# Results for point defects in crystals that contain titanium: maximum atomic spin moment and maximum gap near the Fermi level

Below you find the maximum atomic spin moment and maximum gap near the Fermi level for 14 point defects in crystals that contain titanium. The numbers are calculated values. We used r2SCAN in the unnamed code. Before these calculations, the structures had been relaxed with PBEsol.

```
crystal        crystal structure                                                                                defect  max. spin moment of an atom (μB)  max. gap near the Fermi level (eV)
Ti2Pt2SiGe                 P-4m2  Ti vacancy (site 1 of 2), −0.75% biaxial strain in the (001) plane, cell of 47 atoms                             0.113                                 0.4
HfTiO4                    P2_1/m                                                             P-doped, cell of 48 atoms                             0.159                                 1.5
ZrTi3O8                       P2                                                             P-doped, cell of 24 atoms                             0.207                                 1.0
MgHfTiO5                    Amm2                                                            Ta-doped, cell of 48 atoms                             0.302                                 3.4
TiSi2Ge3N8                    Pm                                                             S-doped, cell of 42 atoms                             0.325                                 2.0
TiC                  zinc blende                                                     Ti interstitial, cell of 55 atoms                             0.416                                 0.2
SrTiO3                    P4/mmm                 Ti vacancy, +1.5% biaxial strain in the (001) plane, cell of 29 atoms                             0.443                                 2.5
SrTiGeO5                  P2_1/c                                                             V-doped, cell of 32 atoms                             0.557                                 2.9
BaSrTi2O6                     Cm                                            Ti vacancy (site 1 of 2), cell of 29 atoms                             0.641                                 1.9
ZrTiO4                    Pmc2_1                                                     Ti interstitial, cell of 25 atoms                             0.688                                 3.0
TiO2                        Imma                      V-doped, +3% biaxial strain in the (100) plane, cell of 30 atoms                             0.764                                 1.8
Ti3Ag2P6TeO24                 R3                                                     Ti interstitial, cell of 37 atoms                             0.944                                 2.0
TiNiBi2S6                     R3                                                            Ge-doped, cell of 40 atoms                             1.344                                 0.3
HfTiCo2Sb2                   R3m                                                   Co-on-Hf antisite, cell of 24 atoms                             2.362                                 0.4
```

In this table, the maximum gap near the Fermi level and the maximum atomic spin moment show no clear relation. The largest maximum gap near the Fermi level belongs to Ta-doped MgHfTiO5 (3.4 eV). The smallest maximum gap near the Fermi level belongs to the Ti interstitial in TiC (0.2 eV). The 9 crystals that contain oxygen have a mean maximum gap near the Fermi level of 2.2 eV. For the others the mean is 0.7 eV.